Formation energies across a set of crystals of space group Pm that contain arsenic

The table gives calculated values of the formation energies for 11 crystals of space group Pm that contain arsenic. The calculations were done in Quantum ESPRESSO 7.5 with PBE. The mean atomic mass does not come from the calculations, since it is fixed by the chemical formula.

\begin{tabular}{lrr}
\hline
crystal & formation energy (eV/atom) & mean atomic mass (u) \\
\hline
In8As7P & -0.240 & 92 \\
Ga2In2SbAs3 & -0.199 & 89 \\
Ga3In3SbAs5 & -0.235 & 87 \\
GaIn5As4P2 & -0.235 & 84 \\
In8As3N5 & 0.123 & 76 \\
Ga8As7P & -0.354 & 70 \\
Al2Ga6Sb2AsP5 & -0.331 & 59 \\
Al6Sb3As2P & -0.320 & 59 \\
AlGa5As3P3 & -0.408 & 58 \\
Al8As7P & -0.504 & 48 \\
Al10SbAsP8 & -0.543 & 36 \\
\hline
\end{tabular}

There is a general tendency for the mean atomic mass and the formation energy to rise together, so a higher mean atomic mass usually comes with a higher formation energy. In8As7P departs from this tendency: its mean atomic mass is higher than that of In8As3N5 (92 u against 76 u), yet its formation energy is lower (−0.240 eV/atom against 0.123 eV/atom).

Looking at the formation energy, the two ends of the range are In8As3N5 with 0.123 eV/atom and Al10SbAsP8 with −0.543 eV/atom. A mean formation energy of −0.367 eV/atom is found for the 8 crystals that contain phosphorus, while the other crystals have a mean of −0.104 eV/atom. For Al8As7P −0.504 eV/atom, Ga8As7P −0.354 eV/atom, In8As7P −0.240 eV/atom, where only one element is replaced by the next one down its group, the formation energy goes up with each step.